For 8 crystals that contain tellurium, PBEsol+D3(BJ) calculations in VASP 6.6.1 yield the volume per atom, density and maximum zone-centre phonon frequency without LO shift shown in the table.

```
crystal              volume per atom (Å³)  density (g/cm³)  max. phonon at Γ, no LO shift (cm⁻¹)
K2Te (antifluorite)                41.531             2.74                                   121
Ca3TeC (Pm-3m)                     23.234             3.71                                   379
In3AgP2Te2 (P-4m2)                 28.080             5.69                                   312
MgCdHgTe3 (P3m1)                   32.824             6.07                                   264
In3AuP2Te2 (P-4m2)                 27.991             6.37                                   310
TeO3 (R-3c)                        11.387             6.40                                   808
Hg3PbTe4 (P-43m)                   36.227             7.56                                   129
Hg2TeSe (R3m)                      30.692             8.22                                   171
```

The maximum zone-centre phonon frequency without LO shift ranges from 121 cm⁻¹ for K2Te up to 808 cm⁻¹ for TeO3. The volume per atom and the maximum zone-centre phonon frequency without LO shift mostly move in opposite directions across the table.

The trend fails for In3AgP2Te2 against In3AuP2Te2: In3AgP2Te2 leads in volume per atom (28.080 Å³ against 27.991 Å³), but its maximum zone-centre phonon frequency without LO shift is higher (312 cm⁻¹ against 310 cm⁻¹). The 3 crystals that contain mercury have a mean maximum zone-centre phonon frequency without LO shift of 188 cm⁻¹, the others 386 cm⁻¹.